# Minimum direct gap and electron affinity for a set of films that contain antimony

The table below lists the minimum direct gap and electron affinity of 13 films that contain antimony, calculated with r2SCAN in the unnamed code. The crystal structures were relaxed beforehand with PBEsol, a different method from the one used for these calculations.

```json
[
  {"crystal": "GaInSb2(11-20)", "crystal structure": "P3m1", "film": "4.5 Å", "minimum direct gap (eV)": 1.493, "electron affinity (eV)": 3.748},
  {"crystal": "GaIn2Sb3(11-20)", "crystal structure": "P3m1", "film": "9.0 Å", "minimum direct gap (eV)": 1.161, "electron affinity (eV)": 3.873},
  {"crystal": "Ga3InSb2AsP(010)", "crystal structure": "Cm", "film": "4.2 Å", "minimum direct gap (eV)": 1.820, "electron affinity (eV)": 3.673},
  {"crystal": "SrZn2Sb2(11-20)", "crystal structure": "P-3m1", "film": "9.0 Å", "minimum direct gap (eV)": 1.074, "electron affinity (eV)": 2.922},
  {"crystal": "Ga2SbAs(11-20)", "crystal structure": "R3m", "film": "6.3 Å", "minimum direct gap (eV)": 0.565, "electron affinity (eV)": 4.710},
  {"crystal": "AlIn2SbP2(010)", "crystal structure": "Imm2", "film": "10.6 Å", "minimum direct gap (eV)": 0.997, "electron affinity (eV)": 4.208},
  {"crystal": "AlIn4Sb2P3(11-20)", "crystal structure": "R3m", "film": "4.3 Å", "minimum direct gap (eV)": 2.020, "electron affinity (eV)": 3.559},
  {"crystal": "PaSbP(100)", "crystal structure": "–", "film": "9 Å, P at the surface", "minimum direct gap (eV)": 0.240, "electron affinity (eV)": 4.242},
  {"crystal": "AlInSbP(11-20)", "crystal structure": "R3m", "film": "4.2 Å", "minimum direct gap (eV)": 1.990, "electron affinity (eV)": 3.588},
  {"crystal": "PaSb2(100)", "crystal structure": "–", "film": "9 Å, Sb at the surface", "minimum direct gap (eV)": 0.187, "electron affinity (eV)": 4.250},
  {"crystal": "ScNiSb(110)", "crystal structure": "half-Heusler", "film": "19.2 Å", "minimum direct gap (eV)": 0.323, "electron affinity (eV)": 3.721},
  {"crystal": "Ga3SbAsP(11-20)", "crystal structure": "P3m1", "film": "4.1 Å", "minimum direct gap (eV)": 1.931, "electron affinity (eV)": 3.656},
  {"crystal": "SbPO4(010)", "crystal structure": "P2_1/m", "film": "18.2 Å", "minimum direct gap (eV)": 4.246, "electron affinity (eV)": 2.925}
]
```

If you compare the electron affinity and the minimum direct gap column, you will see that a larger electron affinity mostly goes with a smaller minimum direct gap. Not every pair fits. Take Ga3SbAsP(11-20) (electron affinity 3.656 eV, minimum direct gap 1.931 eV) and SrZn2Sb2(11-20) (electron affinity 2.922 eV, minimum direct gap 1.074 eV): Ga3SbAsP(11-20) has the larger electron affinity, yet its minimum direct gap is larger. Likewise, GaIn2Sb3(11-20) has a larger electron affinity than ScNiSb(110) (3.873 eV and 3.721 eV), although the minimum direct gap of GaIn2Sb3(11-20), 1.161 eV, is larger than the 0.323 eV found for ScNiSb(110). If you split the table into the 7 crystals that contain phosphorus and the rest, the mean minimum direct gap is 1.892 eV for the first group and 0.800 eV for the second. SrZn2Sb2(11-20) (electron affinity 2.922 eV, minimum direct gap 1.074 eV) and SbPO4(010) (electron affinity 2.925 eV, minimum direct gap 4.246 eV) show that two crystals with nearly equal electron affinity can differ clearly in minimum direct gap.